We calculated the maximum zone-centre phonon frequency without LO shift and density of 10 crystals that contain oxygen with PBE, using VASP, and the results are collected in the table.

```
crystal	structure	max. phonon at Γ, no LO shift (cm⁻¹)	density (g/cm³)
In2CdO4	spinel	562.67	6.6
LuNbO4	P-4m2	621.31	8.0
InCu3O2	P2	629.48	5.8
ZrZnO3	R3c	710.33	5.6
ZrO2	P4_2/mnm	749.02	5.2
SrCaZr2O6	P4/mmm	776.28	4.7
ZnSiO3	C2/m	884.21	4.8
WMoO6	P4mm	985.04	5.4
TiSiO4	R-3m	1102.60	1.9
MgTiB2O6	R-3	1178.41	3.4
```

The density and the maximum zone-centre phonon frequency without LO shift tend to run against each other. Where the density is higher, the maximum zone-centre phonon frequency without LO shift is mostly lower. WMoO6 does not fit this tendency: its density is higher than that of SrCaZr2O6 (5.4 g/cm³ against 4.7 g/cm³), yet its maximum zone-centre phonon frequency without LO shift is higher (985.04 cm⁻¹ against 776.28 cm⁻¹).